## Crystals of space group P-43m and their elastic constant C12, band gap, minimum optical phonon frequency and transverse speed of sound

The table below lists the elastic constant C12, band gap, minimum optical phonon frequency and transverse speed of sound of 8 crystals of space group P-43m. All values were calculated with r2SCAN in GPAW 26.7.0.

| crystal | C12 (GPa) | band gap (eV) | min. optical phonon at Γ (cm⁻¹) | transverse speed of sound (km/s) |
|---|---|---|---|---|
| Ge7C | 56 | 0.000 | 93.16 | 3.323 |
| Ge5C3 | 85 | 0.000 | 147.74 | 4.332 |
| In4SbP3 | 48 | 0.354 | 56.40 | 2.464 |
| Si7Sn | 56 | 0.411 | 105.99 | 4.450 |
| SiGe7 | 47 | 0.495 | 82.76 | 3.386 |
| Si3As4 | 44 | 0.658 | 102.59 | 3.316 |
| Zn4TeSe3 | 49 | 1.617 | 67.89 | 2.324 |
| Al4As3P | 59 | 1.714 | 109.08 | 3.706 |

The elastic constant C12 ranges from 44 GPa for Si3As4 to 85 GPa for Ge5C3. In general, the elastic constant C12 rises with the minimum optical phonon frequency, though not in every case.

The tendency does not hold for Si3As4 and Zn4TeSe3: Si3As4 has the higher minimum optical phonon frequency, 102.59 cm⁻¹ against 67.89 cm⁻¹, but a lower elastic constant C12, 44 GPa against 49 GPa. The mean elastic constant C12 is 63 GPa for the 3 crystals that contain germanium. It is 51 GPa for all other crystals in the table.